Calculated outward shift of the neighbours and maximum shift of a host atom are given for 17 point defects in crystals that contain silicon. The calculations used PBEsol and were run in the unnamed code.

| crystal | crystal structure | defect | mean outward shift of neighbours (Å) | max. shift of a host atom (Å) |
|---|---|---|---|---|
| WSiC2 | P6_3mc | Si vacancy, cell of 31 atoms | 0.20 | 0.3 |
| SiGe5 | Imm2 | Ge-on-Si antisite, −0.75% biaxial strain in the (001) plane, cell of 54 atoms | 0.04 | 0.0 |
| TaWSi4 | Cmmm | Si vacancy (next to 5 Si, 3 Ta and 2 W), cell of 35 atoms | −0.01 | 0.1 |
| HfSiO4 | I4_1/a | Si vacancy, cell of 23 atoms | 0.19 | 0.2 |
| ZrSiC2 | R3m | Si vacancy, cell of 63 atoms | 0.46 | 0.6 |
| Ti3Ta2Si3 | Ama2 | Ti-on-Ta antisite (15-fold site), cell of 32 atoms | 0.00 | 0.0 |
| SiS2 | I-42d | Si-on-S antisite, cell of 24 atoms | −0.01 | 0.2 |
| BaMg2Zn2Si3 | P-4m2 | Si-on-Mg antisite, cell of 32 atoms | −0.07 | 0.4 |
| YPt2Si2 | P4/nmm | Pt-on-Si antisite (5-fold site), cell of 30 atoms | 0.17 | 0.3 |
| SiO2 | P4_12_12 | Si vacancy, cell of 23 atoms | −0.21 | 0.6 |
| LaSi | Pnma | Si vacancy, cell of 31 atoms | 0.08 | 0.1 |
| Si | Cmcm | Si vacancy (site 2 of 3), cell of 59 atoms | −0.36 | 0.5 |
| CoNiSi2 | Pmn2_1 | Si vacancy (site 2 of 2), −1.5% biaxial strain in the (100) plane, cell of 31 atoms | −0.02 | 0.1 |
| Pt8Si5Ge3 | Cm | Ge-on-Pt antisite (site 5 of 6), cell of 32 atoms | 0.06 | 0.3 |
| SiC4 | R-3m | C-on-Si antisite, cell of 70 atoms | −0.20 | 0.2 |
| ZrCo2Si2 | I4/mmm | Co vacancy, cell of 24 atoms | −0.25 | 0.3 |
| Ti3CoNi4Si4 | Pm | Ni vacancy (site 4 of 4), cell of 23 atoms | −0.02 | 0.1 |

In this table the outward shift of the neighbours is largest for the Si vacancy in ZrSiC2 and smallest for the Si vacancy in Si, with values of 0.46 Å and −0.36 Å. In these data the outward shift of the neighbours is not a useful indicator of the maximum shift of a host atom. A mean outward shift of the neighbours of 0.15 Å is found for the 3 crystals that contain carbon, and one of −0.03 Å for the rest.